The mean nearest-neighbour distance, surface energy and electron affinity of films that contain germanium

Collected here are the mean nearest-neighbour distance, surface energy and electron affinity of 8 films that contain germanium, as obtained from r2SCAN calculations in the unnamed code.

```
crystal            crystal structure    film  mean nearest-neighbour distance (Å)  surface energy (J/m²)  electron affinity (eV)
CdGeAs2(110)                   I-42d  12.6 Å                               2.4709                  0.580                    4.37
GePb4C3(11-20)                  P3m1   9.8 Å                               2.3016                  0.643                    4.21
Si3Ge2SnC2(11-20)               P3m1   9.1 Å                               2.0186                  0.883                    4.49
Zn2GeSnAs4(100)                  I-4  11.5 Å                               2.4466                  0.901                    4.60
SrCoGe2O6(001)                  C2/c  10.5 Å                               1.8409                  0.987                    2.89
MgGeN2(11-20)                   P3m1   6.4 Å                               1.8428                  1.260                    3.75
GeO2(001)                     rutile   5.8 Å                               1.7875                  1.313                    5.42
SiGeO4(001)                   P2_1/c   9.4 Å                               1.7196                  1.849                    3.93
```

The surface energy spans from 0.580 J/m² for CdGeAs2(110) up to 1.849 J/m² for SiGeO4(001). Where the surface energy is higher, the mean nearest-neighbour distance is mostly smaller.

An exception to the tendency is found in Zn2GeSnAs4(100) and GePb4C3(11-20), where the surface energy is higher for Zn2GeSnAs4(100) (0.901 J/m² versus 0.643 J/m²) while the mean nearest-neighbour distance of Zn2GeSnAs4(100) is larger (2.4466 Å versus 2.3016 Å). Taken on their own, the 3 crystals that contain oxygen give a mean surface energy of 1.383 J/m², against 0.853 J/m² for the rest.